Results for crystals that contain oxygen: band gap, mean nearest-neighbour distance and density

The band gap, mean nearest-neighbour distance and density of 7 crystals that contain oxygen were obtained from PBEsol+U calculations performed with SIESTA and are collected in the table.

| crystal | structure | band gap (eV) | mean nearest-neighbour distance (Å) | density (g/cm³) |
|---|---|---|---|---|
| SrZrO3 | I4/mcm | 3.60 | 2.189 | 5.5 |
| Zr2HfTiO8 | C222 | 3.14 | 2.014 | 5.5 |
| BaCu2O2 | I4_1/amd | 1.76 | 1.997 | 6.1 |
| ZrHfTi2O8 | C222 | 2.50 | 1.990 | 5.3 |
| SrCu2O2 | I4_1/amd | 2.02 | 1.968 | 5.7 |
| CaCu2O2 | I4_1/amd | 1.80 | 1.940 | 5.2 |
| V2O5 | C2/c | 1.37 | 1.720 | 4.3 |

Where the band gap is larger, the mean nearest-neighbour distance is mostly larger too. A departure from this tendency is seen for SrCu2O2 and BaCu2O2. Although the band gap of SrCu2O2 (2.02 eV) is larger than that of BaCu2O2 (1.76 eV), its mean nearest-neighbour distance is smaller, at 1.968 Å against 1.997 Å. The largest mean nearest-neighbour distance in the table is found for SrZrO3 (2.189 Å), and the smallest for V2O5 (1.720 Å).